Films that contain nickel: surface energy, work function, density of states at the Fermi level and mean nearest-neighbour distance

The table below lists the surface energy, work function, density of states at the Fermi level and mean nearest-neighbour distance of 6 films that contain nickel, all calculated with PBEsol in the unnamed code.

| crystal | crystal structure | film | surface energy (J/m²) | work function (eV) | DOS at the Fermi level (states/eV per atom) | mean nearest-neighbour distance (Å) |
|---|---|---|---|---|---|---|
| CoNiB2(100) | Pmn2_1 | 8.9 Å | 3.138 | 5.359 | 0.6 | 1.922 |
| Co2NiSi6(100) | I4/mmm | 7.5 Å | 1.880 | 5.084 | 0.5 | 2.292 |
| NiSi(100) | Pnma | 5.1 Å | 2.396 | 4.922 | 0.8 | 2.256 |
| NiPtSiGe(010) | Pmn2_1 | 10.8 Å | 1.666 | 4.766 | 0.3 | 2.370 |
| Ni2SiGe(010) | Pmc2_1 | 16.9 Å | 2.253 | 4.467 | 0.5 | 2.282 |
| ZnGa2Ni(10-10) | P-3m1 | 6.7 Å | 1.014 | 4.250 | 0.4 | 2.348 |

The density of states at the Fermi level spans the range from 0.3 states/eV per atom for NiPtSiGe(010) to 0.8 states/eV per atom for NiSi(100). Most crystals with a larger mean nearest-neighbour distance show a lower density of states at the Fermi level, but this holds as a tendency rather than a rule. An example that breaks the trend is NiSi(100), which has a larger mean nearest-neighbour distance than CoNiB2(100) (2.256 Å and 1.922 Å) but a density of states at the Fermi level that is higher (0.8 states/eV per atom and 0.6 states/eV per atom).